Maximum zone-centre phonon frequency without LO shift and elastic constant C12 of crystals that contain sulfur: calculated values

The following table covers 8 crystals that contain sulfur. The maximum zone-centre phonon frequency without LO shift and elastic constant C12 given there were calculated in SevenNet with SevenNet-0+D3(BJ).

| crystal | max. phonon at Γ, no LO shift (cm⁻¹) | C12 (GPa) |
|---|---|---|
| RbKS (P4/nmm) | 180.6 | 11.97 |
| Zr2TiVS8 (P-3m1) | 349.7 | 29.93 |
| BiSbTe2S (R3m) | 214.2 | 37.93 |
| ZrTiSe2S2 (P3m1) | 338.2 | 38.06 |
| MgZnCd2S4 (P3m1) | 346.4 | 49.55 |
| NaTaS3 (R3c) | 461.1 | 50.48 |
| CdCS3 (R-3c) | 825.2 | 60.03 |
| CrMoS4 (P-6m2) | 425.9 | 105.57 |

In the table, CrMoS4 has the highest elastic constant C12 and RbKS the lowest elastic constant C12, with values of 105.57 GPa and 11.97 GPa respectively. There is a general tendency for the elastic constant C12 to be higher where the maximum zone-centre phonon frequency without LO shift is higher. An exception can be seen in Zr2TiVS8, whose maximum zone-centre phonon frequency without LO shift (349.7 cm⁻¹) is higher than that of ZrTiSe2S2 (338.2 cm⁻¹), while its elastic constant C12 (29.93 GPa) is lower than that of ZrTiSe2S2 (38.06 GPa).